The table below lists the Young's modulus and elastic constant C13 of 8 crystals of space group I4/mmm, all calculated with PET-MAD-S 1.6 in UPET.

| crystal | Young's modulus (GPa) | C13 (GPa) |
|---|---|---|
| Ca3Br4F2 | 20.8 | 3.02 |
| K2MgI4 | 17.5 | 9.16 |
| Rb2MgF4 | 63.5 | 24.28 |
| Ba3PtO4 | 79.6 | 28.40 |
| Hf4NbN5 | 274.8 | 97.69 |
| Ag3Pt | 92.2 | 102.25 |
| Nb2Ru | 191.1 | 123.87 |
| Sc2GaN3 | 352.2 | 133.50 |

Of the crystals in the table, Sc2GaN3 had the highest elastic constant C13 (133.50 GPa) and Ca3Br4F2 the lowest elastic constant C13 (3.02 GPa). Crystals with a higher elastic constant C13 mostly had a higher Young's modulus as well. Against this tendency, the Young's modulus of K2MgI4 (17.5 GPa) was lower than that of Ca3Br4F2 (20.8 GPa), even though K2MgI4 had the higher elastic constant C13 (9.16 GPa against 3.02 GPa).